## On the mean nearest-neighbour distance and surface energy of films that contain indium

Using MACE with MACE-MPA-0+D3(BJ), we computed mean nearest-neighbour distance and surface energy for 12 films that contain indium. The values follow.

| crystal | crystal structure | film | mean nearest-neighbour distance (Å) | surface energy (J/m²) |
|---|---|---|---|---|
| AlInO3(10-10) | P6_3/mmc | 5.6 Å | 1.9034 | 1.079 |
| InGaZnO4(11-20) | R3m | 8.4 Å | 1.9675 | 1.311 |
| ScInN2(11-20) | P3m1 | 7.1 Å | 2.0553 | 1.661 |
| YScIn2N4(010) | C2/m | 6.7 Å | 2.1780 | 2.043 |
| Ga4InAs2P3(11-20) | R3m | 8.0 Å | 2.3875 | 0.782 |
| InAgS2(110) | I-42d | 6.2 Å | 2.4478 | 0.582 |
| Ga3In2As5(010) | Cm | 6.2 Å | 2.4846 | 0.732 |
| AlInAs2(11-20) | P3m1 | 8.3 Å | 2.4971 | 0.656 |
| Ga2InSbAs2(11-20) | P3m1 | 8.6 Å | 2.5201 | 0.642 |
| GaIn2As3(100) | I-4m2 | 6.3 Å | 2.5508 | 0.712 |
| In5SbAs2P2(100) | I-4m2 | 4.3 Å | 2.5757 | 0.595 |
| InCdSbS(11-20) | R3m | 8.8 Å | 2.5980 | 0.443 |

- Crystals whose surface energy is higher tend to have a smaller mean nearest-neighbour distance.
- An exception: GaIn2As3(100) has the higher surface energy (0.712 J/m² against 0.582 J/m² for InAgS2(110)) but a larger mean nearest-neighbour distance (2.5508 Å against 2.4478 Å).
- Values of mean nearest-neighbour distance run from 1.9034 Å (AlInO3(10-10)) up to 2.5980 Å (InCdSbS(11-20)).